Computed maximum atomic spin moment and maximum gap near the Fermi level of point defects in crystals that contain chlorine

The maximum atomic spin moment and maximum gap near the Fermi level of 7 point defects in crystals that contain chlorine were determined by PBE calculations in GPAW and are presented below.

| crystal | crystal structure | defect | max. spin moment of an atom (μB) | max. gap near the Fermi level (eV) |
|---|---|---|---|---|
| Rb2CaSnCl6 | R3 | Ba-doped, cell of 30 atoms | 0.242 | 2.52 |
| NaAgCl2 | P2/m | Ag vacancy (site 2 of 2), cell of 23 atoms | 0.229 | 2.46 |
| Li5CuCl6 | P3m1 | Cl vacancy (site 4 of 6), cell of 35 atoms | 0.104 | 1.08 |
| AlCl3 | – | 25% Ge, sheet | 0.205 | 3.44 |
| RbVCl3 | P6_3/mmc | 8.33% S | 2.407 | 0.27 |
| Cs2PdCl4 | P4/mmm | Pd vacancy, cell of 27 atoms | 0.231 | 2.29 |
| Na4Br3Cl | Pm-3m | 8.33% Te | 0.329 | 2.78 |

Of all entries, RbVCl3 with 8.33% S shows the largest maximum atomic spin moment, 2.407 μB, whereas the maximum atomic spin moment of the Cl vacancy in Li5CuCl6, 0.104 μB, is the smallest. The maximum gap near the Fermi level and the maximum atomic spin moment do not appear to be correlated in any systematic way for these crystals.